Table 1 lists the maximum atomic spin moment and density of states near the Fermi level of 11 crystals that contain iron. I calculated all values with PBE in CP2K. The crystal structures were relaxed beforehand with PBEsol.

```
crystal      structure  max. spin moment of an atom (μB)  DOS within 0.2 eV of the Fermi level (states/eV per atom)
Ga2FeSe4         P-42m                              3.43                                                       0.16
Fe2Ni2CuPt3       Pmmm                              3.24                                                       0.79
InFe2Co4Si        R-3m                              2.96                                                       0.42
FeNi7             C2/m                              2.94                                                       1.19
Fe2Co2NiPt        Amm2                              2.89                                                       0.81
SrFePt            Imma                              2.81                                                       0.71
Fe3PdB2           Fmm2                              2.36                                                       0.50
NbFe              Cmmm                              1.92                                                       0.75
MnFeB2          P2_1/m                              1.83                                                       0.45
Fe3NiB4           Imm2                              1.49                                                       0.47
TiFePd6         P4/mmm                              0.00                                                       1.89
```

The densities of states near the Fermi level and maximum atomic spin moments in the table do not vary together in any evident manner.